Ionisation energy and minimum direct gap of films with (110) faces

The table below lists the ionisation energy and minimum direct gap of 6 films with (110) faces, all calculated with vdW-DF-C09 in SIESTA 5.4.2. The crystal structures used here had been relaxed beforehand with PBE.

| crystal | crystal structure | film | ionisation energy (eV) | minimum direct gap (eV) |
|---|---|---|---|---|
| B7P5N2(110) | – | 11 Å, N at the surface | 5.099 | 0.847 |
| BP(110) | – | 11 Å, P at the surface | 5.514 | 1.098 |
| Si2GeC(110) | Pmn2_1 | 12.7 Å | 4.683 | 0.218 |
| YN(110) | rock salt | 10.4 Å | 2.656 | 0.581 |
| AlAs(110) | zinc blende | 12.2 Å | 5.290 | 1.632 |
| B7As2P5(110) | – | 11 Å, As at the surface | 5.335 | 1.413 |

On the whole, the ionisation energy rises along with the minimum direct gap: where the minimum direct gap is larger, the ionisation energy is usually higher too. You can see an exception in AlAs(110) and BP(110): AlAs(110) has the larger minimum direct gap of the two, 1.632 eV compared with 1.098 eV, and still its ionisation energy (5.290 eV) is lower than that of BP(110) (5.514 eV).